For 18 crystals of space group R3m that contain sulfur, the following table gives the density, elastic constant C13 and Debye temperature. These values come from calculations with Stillinger-Weber, carried out in LAMMPS.

| crystal | density (g/cm³) | C13 (GPa) | elastic Debye temperature (K) |
|---|---|---|---|
| ZnS | 4.10 | 63.5 | 289.25 |
| Zn4HgSe2S3 | 5.42 | 58.2 | 271.05 |
| Zn4CdTe2S3 | 4.97 | 56.9 | 310.12 |
| ZnHg4S5 | 7.13 | 55.9 | 222.64 |
| Zn5Te2Se2S | 5.22 | 53.6 | 299.06 |
| Zn3CdSe2S2 | 4.90 | 48.5 | 307.74 |
| Cd2Hg5S7 | 6.88 | 44.0 | 231.99 |
| Zn4CdSe4S | 5.18 | 43.6 | 284.11 |
| Zn3Hg2Se4S | 6.47 | 42.7 | 229.63 |
| Cd5Hg2TeS6 | 5.84 | 36.6 | 260.57 |
| Hg5Te2Se2S | 8.14 | 36.1 | 153.68 |
| CdHgTeS | 6.74 | 34.4 | 189.96 |
| Cd4HgS5 | 5.41 | 34.1 | 298.56 |
| Cd7Se2S5 | 5.12 | 30.1 | 305.69 |
| Cd7Se3S4 | 5.25 | 30.1 | 294.23 |
| Cd2SeS | 5.32 | 30.1 | 288.90 |
| Cd5Se4S | 5.58 | 29.9 | 267.66 |
| Cd5Te2Se2S | 5.68 | 29.5 | 228.97 |

The Debye temperature ranges from 153.68 K for Hg5Te2Se2S up to 310.12 K for Zn4CdTe2S3, so these two crystals mark the lowest and the highest Debye temperature in the table. As a tendency, the crystals whose Debye temperature is higher show a lower density, even if a few do not fit. A counterexample is provided by Cd4HgS5, whose Debye temperature of 298.56 K is higher than the 284.11 K of Zn4CdSe4S, while its density (5.41 g/cm³) is nevertheless higher than the 5.18 g/cm³ of Zn4CdSe4S. Another case runs against the tendency too. The Debye temperature of Zn5Te2Se2S is higher than that of ZnS, 299.06 K as against 289.25 K, but Zn5Te2Se2S shows a higher density, 5.22 g/cm³ as opposed to 4.10 g/cm³. A clear group trend appears in Zn5Te2Se2S 299.06 K, Cd5Te2Se2S 228.97 K, Hg5Te2Se2S 153.68 K: as one element is exchanged for its heavier neighbour in the same group, the Debye temperature drops at every step. A mean Debye temperature of 232.26 K is found for the 8 crystals that contain mercury, against 287.57 K for all the rest.